Here 7 point defects in crystals that contain aluminium are listed with defect formation energy and gap between filled and empty levels. These values were calculated in VASP with PBE.

```
crystal	crystal structure	defect	defect formation energy (eV)	gap between filled and empty levels (eV)
Al2GaInN4	Cm	Ga vacancy (site 1 of 2), cell of 31 atoms	6.6	0.000
AlGa2SbAs2	Imm2	As vacancy (next to 4 Ga), cell of 29 atoms	3.1	0.000
AlGa2As3	Pm	Al vacancy (site 2 of 2), cell of 23 atoms	3.5	0.000
AlGa2In3As3P3	P31m	P-on-As antisite (next to 1 Al and 3 In), cell of 36 atoms	-0.2	0.093
Al4SbAsP2	R3m	As-on-Al antisite (next to 4 P), cell of 32 atoms	2.3	0.172
Ga3AlAs4	P3m1	Al-on-Ga antisite (site 2 of 3), cell of 32 atoms	-0.3	0.469
Al2InN3	Cmc2_1	Al-on-In antisite, cell of 48 atoms	-2.5	2.210
```

The gap between filled and empty levels and the defect formation energy tend to move in opposite directions in this table. The tendency fails for the As-on-Al antisite in Al4SbAsP2 and the P-on-As antisite in AlGa2In3As3P3. The gap between filled and empty levels is 0.172 eV for the As-on-Al antisite in Al4SbAsP2 and 0.093 eV for the P-on-As antisite in AlGa2In3As3P3. The defect formation energy is 2.3 eV for the As-on-Al antisite in Al4SbAsP2 and -0.2 eV for the P-on-As antisite in AlGa2In3As3P3, so that of the As-on-Al antisite in Al4SbAsP2 is higher. The defects are neutral. Their energies refer to atoms exchanged with the pure elements.